## Crystals that contain oxygen: bulk modulus, volume per atom and Poisson's ratio

Listed below are 19 crystals that contain oxygen with their bulk modulus, volume per atom and Poisson's ratio, as calculated with MACE-MPA-0+D3(BJ) in MACE.

```
crystal                    bulk modulus (GPa)  volume per atom (Å³)  Poisson's ratio
Zr2HfSiO8 (I-4)                           214                  10.8           0.4287
TiPbBi2O6 (R3)                             78                  15.1           0.4126
ZnAg2SiSO3 (Pc)                            78                  14.5           0.3975
CaZn3O4 (Pmm2)                            111                  13.3           0.3909
K8SeO3 (Pm-3m)                             27                  25.4           0.3740
ZnCdSiO4 (Pmma)                           161                  11.2           0.3431
LiAuO (I4/mmm)                             80                  13.1           0.3278
Mg3ZnSi2Sn2O12 (R3)                       162                  10.2           0.2961
HfO2 (rutile)                             218                  12.6           0.2951
Ca6Si2SO (C2/m)                            52                  23.5           0.2946
HfTiAl4O10 (Amm2)                         181                  10.7           0.2845
ScAlO3 (P6_3/mmc)                         199                  10.4           0.2760
Li2TaPO6 (R3)                              96                   9.5           0.2676
Ba4Zr3HfO12 (Im-3m)                       158                  15.0           0.2567
SrTiO3 (cubic perovskite)                 180                  12.0           0.2397
BaBrClO6 (Cc)                              18                  17.9           0.2205
La3YI4O4 (I4mm)                            36                  25.0           0.2018
Ca6SiGeO2 (Fm-3m)                          63                  21.0           0.2013
Si2GePbO8 (C2)                             18                  14.9           0.1482
```

For the 4 crystals that contain hafnium, the mean bulk modulus came to 193 GPa. The remaining crystals averaged 91 GPa. The table showed a tendency for crystals of higher bulk modulus to have a smaller volume per atom. Not every crystal followed this tendency. HfO2, with a bulk modulus of 218 GPa, had a higher bulk modulus than Li2TaPO6 (96 GPa), yet its volume per atom of 12.6 Å³ was larger than the 9.5 Å³ of Li2TaPO6. The tendency did not hold for Ca6SiGeO2 and Si2GePbO8 either. Of the two, Ca6SiGeO2 had the higher bulk modulus (63 GPa, against 18 GPa for Si2GePbO8), and yet the volume per atom of Ca6SiGeO2, 21.0 Å³, was larger than the 14.9 Å³ of Si2GePbO8.